For 6 crystals of space group P-3m1 I have computed the elastic constant C44, bulk modulus and Young's modulus with PBEsol, using the unnamed plane-wave code. The results are collected in the table below.

```
crystal,C44 (GPa),bulk modulus (GPa),Young's modulus (GPa)
TaMo3N4,240,374,574.65
Nb3Mo3C2N4,237,337,519.05
HfNbC2,113,255,385.70
ZrTiC2,182,247,415.13
CuAu5Sn6,34,91,69.38
CuAg5Sn6,38,77,58.52
```

The highest Young's modulus in the table belongs to TaMo3N4 and the lowest to CuAg5Sn6. A higher Young's modulus goes, in most cases, with a higher bulk modulus. Consider ZrTiC2 and HfNbC2. The Young's modulus is 415.13 GPa for ZrTiC2 and 385.70 GPa for HfNbC2, so ZrTiC2 has the higher Young's modulus. Its bulk modulus, however, is lower: 247 GPa, as against 255 GPa.